Table of density, mean nearest-neighbour distance and band gap for crystals that contain magnesium

Values of density, mean nearest-neighbour distance and band gap for 10 crystals that contain magnesium follow. They were calculated with r2SCAN in VASP.

| crystal | density (g/cm³) | mean nearest-neighbour distance (Å) | band gap (eV) |
|---|---|---|---|
| Mg5TeSe4 (I4/m) | 4.3 | 2.6882 | 2.1 |
| YMgAg (P-62m) | 5.2 | 2.9207 | 0.0 |
| CaMgAsBr (Pmm2) | 2.8 | 2.6803 | 1.5 |
| RbMgCl3 (P6_3/mmc) | 2.7 | 2.6965 | 5.9 |
| MgZn3CdSe5 (R3m) | 4.9 | 2.4881 | 1.5 |
| Mg2AgAu (Heusler) | 8.4 | 2.8357 | 0.0 |
| Mg4PbBi2P2 (P4/mmm) | 5.2 | 2.6991 | 0.0 |
| MgZn2CdTe4 (Pmm2) | 5.1 | 2.7001 | 1.7 |
| MgPdBi (half-Heusler) | 8.4 | 2.7981 | 0.0 |
| La2MgO4 (I4/mmm) | 6.4 | 2.1321 | 2.9 |

Where the band gap is larger, the mean nearest-neighbour distance is mostly smaller. Compared with MgZn3CdSe5, RbMgCl3 has the larger band gap (5.9 eV against 1.5 eV), yet its mean nearest-neighbour distance of 2.6965 Å is larger than the 2.4881 Å of MgZn3CdSe5. Of all entries, YMgAg has the largest mean nearest-neighbour distance and La2MgO4 the smallest mean nearest-neighbour distance, at 2.9207 Å and 2.1321 Å.